This table gives 14 crystals that contain chlorine with their minimum direct gap, shear modulus and maximum zone-centre phonon frequency without LO shift, calculated in VASP with PBE.

\begin{tabular}{lrrrr}
\hline
crystal & structure & minimum direct gap (eV) & shear modulus (GPa) & max. phonon at Γ, no LO shift (cm⁻¹) \\
\hline
Cs2SnCl6 & Fm-3m & 2.666 & 4 & 279.66 \\
LiPtClO6 & P312 & 1.158 & 30 & 693.35 \\
Sr2P2CCl2 & C2/m & 1.720 & 9 & 1278.05 \\
TlCl & zinc blende & 3.342 & 1 & 96.90 \\
Cs2LiLaCl6 & Fm-3m & 4.575 & 8 & 260.45 \\
Li4BrCl3 & Cmmm & 5.424 & 19 & 391.77 \\
Na6BrCl5 & Cmmm & 4.796 & 14 & 190.81 \\
Cs3BrCl2 & Immm & 4.463 & 6 & 107.41 \\
Tl3Br2Cl & P-6m2 & 2.132 & 5 & 131.94 \\
FePCl & Pmn2\_1 & 0.661 & 57 & 492.24 \\
Cs2BrCl & R-3m & 4.425 & 6 & 108.65 \\
CsCdCl3 & cubic perovskite & 2.116 & 14 & 205.97 \\
LiAg3Cl4 & C2/m & 1.493 & 7 & 205.99 \\
LiPdClO6 & P312 & 1.486 & 27 & 688.27 \\
\hline
\end{tabular}

On the whole, shear modulus follows maximum zone-centre phonon frequency without LO shift: the higher the maximum zone-centre phonon frequency without LO shift, the higher the shear modulus, with exceptions. Cs2SnCl6 and Na6BrCl5 go against this: Cs2SnCl6 has the higher maximum zone-centre phonon frequency without LO shift (279.66 cm⁻¹ against 190.81 cm⁻¹) but the lower shear modulus (4 GPa against 14 GPa). Sr2P2CCl2 has the highest maximum zone-centre phonon frequency without LO shift at 1278.05 cm⁻¹. TlCl has the lowest maximum zone-centre phonon frequency without LO shift at 96.90 cm⁻¹.